Each row holds one of 14 crystals that contain yttrium. The columns give volume per atom, longitudinal speed of sound and bulk modulus. The values come from calculations with MACE-MPA-0 in MACE.

```
crystal	structure	volume per atom (Å³)	longitudinal speed of sound (km/s)	bulk modulus (GPa)
YSc2AlN4	P2/m	11.635	8.8	193.04
DyYN2	P4/mmm	14.802	6.4	160.09
Y2O3	Ia-3	15.329	6.7	136.67
YScAl2N4	P1	11.372	7.3	115.69
Y3Ta2Al3O14	C2	14.153	5.8	109.40
YGaIn2N4	Pm	15.481	5.1	107.10
Na3Y2ScO6	C2/m	13.582	6.4	88.66
BaY2FeO6	R-3	15.716	4.6	73.22
Y4Pt4GeSn3	P-43m	24.471	3.1	62.01
Y3Zn2Ag	P4/mmm	23.382	4.1	59.55
YTlGe	Cmcm	24.764	3.1	55.98
Y2BiSb	P4/mmm	31.015	3.8	55.05
KYSO	P2/m	22.470	5.5	50.85
YMg	CsCl type	27.588	4.9	43.16
```

- Crystals that contain scandium number 3. Their longitudinal speed of sound averages 7.5 km/s. The rest average 4.8 km/s.
- In most pairs of crystals, the one with the higher longitudinal speed of sound has the smaller volume per atom.
- Compare Y2O3 with Y3Ta2Al3O14. The longitudinal speed of sound of Y2O3 is higher: 6.7 km/s against 5.8 km/s. The volume per atom of Y2O3 is larger: 15.329 Å³ against 14.153 Å³.